# Calculated change in volume per atom and substitution energy of nitrogen-doped crystals that contain oxygen

For 16 nitrogen-doped crystals that contain oxygen, the table gives the change in volume per atom and substitution energy as calculated with r2SCAN in the unnamed code.

| crystal | crystal structure | defect | change in volume (%) | substitution energy (eV) |
|---|---|---|---|---|
| MnAlO3 | P-1 | N-doped, cell of 30 atoms | −0.848 | 4.07 |
| CuO | P4_2/mmc | N-doped, cell of 32 atoms | −0.362 | 2.66 |
| Nb4O5 | P4_2/nmc | N-doped, cell of 36 atoms | −0.239 | 2.89 |
| SrRuO3 | Imma | N-doped, cell of 30 atoms | 0.011 | 2.69 |
| Sr2Cu3O5 | Cmmm | N-doped, cell of 40 atoms | 0.075 | 3.72 |
| HfNb3O8 | Immm | N-doped, cell of 24 atoms | 0.120 | 2.78 |
| Ti2O | CdI2 type | N-doped, cell of 27 atoms | 0.187 | 1.52 |
| Y2CO | R-3m | N-doped, cell of 28 atoms | 0.195 | 3.81 |
| CaCu2O3 | Pmmn | N-doped, cell of 48 atoms | 0.271 | 4.07 |
| SrCuO2 | P4/mmm | N-doped, cell of 32 atoms | 0.468 | 4.70 |
| NbAlO4 | Pbcn | N-doped, cell of 48 atoms | 0.495 | 5.05 |
| Ba2TiNbO6 | P4/mmm | N-doped, cell of 30 atoms | 0.636 | 3.38 |
| ZrO2 | Pca2_1 | N-doped, cell of 24 atoms | 0.694 | 5.28 |
| MgSb2O6 | P4_2/mnm | N-doped, cell of 36 atoms | 0.782 | 4.65 |
| La2O3 | P6/mmm | N-doped, cell of 30 atoms | 0.835 | 5.39 |
| BaTiO3 | R3m | N-doped, cell of 35 atoms | 0.852 | 5.19 |

Of the crystals in the table, N-doped La2O3 has the highest substitution energy, 5.39 eV, and N-doped Ti2O the lowest substitution energy, 1.52 eV. Crystals with a higher substitution energy tend to have a larger change in volume per atom as well, though not without exception. N-doped MnAlO3 and N-doped Ti2O depart from this pattern. The substitution energy is higher for N-doped MnAlO3 (4.07 eV) than for N-doped Ti2O (1.52 eV), yet the change in volume per atom of N-doped MnAlO3, at −0.848 %, is smaller than the 0.187 % found for N-doped Ti2O. The defects carry no charge, and atoms removed or added are exchanged with the pure elements.